### Worked example: band gap, ionisation energy and electron affinity of films that contain silicon

Using SIESTA with WC, band gap, ionisation energy and electron affinity were computed for 8 films that contain silicon, and these values make up the table below. All geometries come from an earlier relaxation with PBE.

```json
[
  {"crystal": "SiGeO4(100)", "crystal structure": "Cmmm", "film": "9.2 Å", "band gap (eV)": 2.2, "ionisation energy (eV)": 7.8, "electron affinity (eV)": 5.6},
  {"crystal": "SiGe(110)", "crystal structure": "zinc blende", "film": "15.9 Å, H-capped", "band gap (eV)": 0.9, "ionisation energy (eV)": 4.4, "electron affinity (eV)": 3.5},
  {"crystal": "SiSe2(110)", "crystal structure": "I-42d", "film": "6.3 Å", "band gap (eV)": 1.8, "ionisation energy (eV)": 6.1, "electron affinity (eV)": 4.2},
  {"crystal": "SiGeSn2(110)", "crystal structure": "Imm2", "film": "8.3 Å, H-capped", "band gap (eV)": 1.1, "ionisation energy (eV)": 4.8, "electron affinity (eV)": 3.7},
  {"crystal": "Si3N4(0001)", "crystal structure": "P6_3/m", "film": "5.9 Å", "band gap (eV)": 2.2, "ionisation energy (eV)": 6.1, "electron affinity (eV)": 3.9},
  {"crystal": "K2SiPbTe4(010)", "crystal structure": "C2/m", "film": "4.2 Å", "band gap (eV)": 1.7, "ionisation energy (eV)": 4.6, "electron affinity (eV)": 2.8},
  {"crystal": "SiGe5(010)", "crystal structure": "Imm2", "film": "18.2 Å, H-capped", "band gap (eV)": 0.5, "ionisation energy (eV)": 4.2, "electron affinity (eV)": 3.8},
  {"crystal": "SiC(10-10)", "crystal structure": "P6_3mc", "film": "8.1 Å, H-capped", "band gap (eV)": 2.7, "ionisation energy (eV)": 5.0, "electron affinity (eV)": 2.3}
]
```

Next, set ionisation energy against band gap. On the whole, the crystals with a higher ionisation energy are those with a larger band gap. Against the tendency, SiGeO4(100) combines a higher ionisation energy than SiC(10-10) (7.8 eV against 5.0 eV) with a band gap that is smaller (2.2 eV against 2.7 eV). The band gap ranges from 0.5 eV for SiGe5(010) up to 2.7 eV for SiC(10-10). The 4 crystals that contain germanium have a mean band gap of 1.2 eV. The others average 2.1 eV.